Crystals with the wurtzite structure, calculated lattice parameter c, minimum direct gap and Young's modulus

Calculations with LDA in GPAW 26.7.0 gave the lattice parameter c, minimum direct gap and Young's modulus shown here. The set covers 8 crystals with the wurtzite structure.

```
crystal   c (Å)  minimum direct gap (eV)  Young's modulus (GPa)
SiC      5.0266                      3.9                 446.79
ZnO      5.1384                      0.8                 119.92
BP       5.2440                      2.7                 384.80
BAs      5.5209                      2.3                 312.39
GaP      6.3153                      1.3                 131.79
MgS      6.3560                      3.4                  49.75
AlAs     6.5382                      1.7                 101.35
GaAs     6.5435                      0.5                 110.12
```

In most cases, where the lattice parameter c is larger, the Young's modulus is lower. Not all pairs follow the trend. BAs has a larger lattice parameter c than ZnO (5.5209 Å vs. 5.1384 Å). Its Young's modulus is higher, though: 312.39 GPa vs. 119.92 GPa. GaAs and MgS are another exception. GaAs has the larger lattice parameter c, 6.5435 Å against 6.3560 Å. Yet its Young's modulus is higher, 110.12 GPa against 49.75 GPa.